The table below lists the maximum zone-centre phonon frequency without LO shift and band gap of 9 crystals of space group R3m that contain selenium, all calculated with PBEsol in GPAW 26.7.0.

| crystal | max. phonon at Γ, no LO shift (cm⁻¹) | band gap (eV) |
|---|---|---|
| MgZnSeS | 347 | 1.88 |
| Mg2TeSe | 297 | 1.68 |
| MgCdSe2 | 278 | 1.26 |
| MgPbSe2 | 270 | 1.09 |
| NaBiSeS | 222 | 1.21 |
| ZnHgSe2 | 210 | 0.00 |
| GeSnSeS | 204 | 0.15 |
| CdSnSeS | 193 | 0.00 |
| HgCdSe2 | 182 | 0.00 |

There is a general tendency for the band gap to be larger where the maximum zone-centre phonon frequency without LO shift is higher, with some exceptions. This does not hold for MgPbSe2 and NaBiSeS: the maximum zone-centre phonon frequency without LO shift of MgPbSe2 is higher (270 cm⁻¹ compared with 222 cm⁻¹), but its band gap is smaller, 1.09 eV against 1.21 eV. The mean band gap is 1.48 eV over the 4 crystals that contain magnesium and 0.27 eV over the others. Band gaps calculated with PBEsol are usually smaller than the measured ones.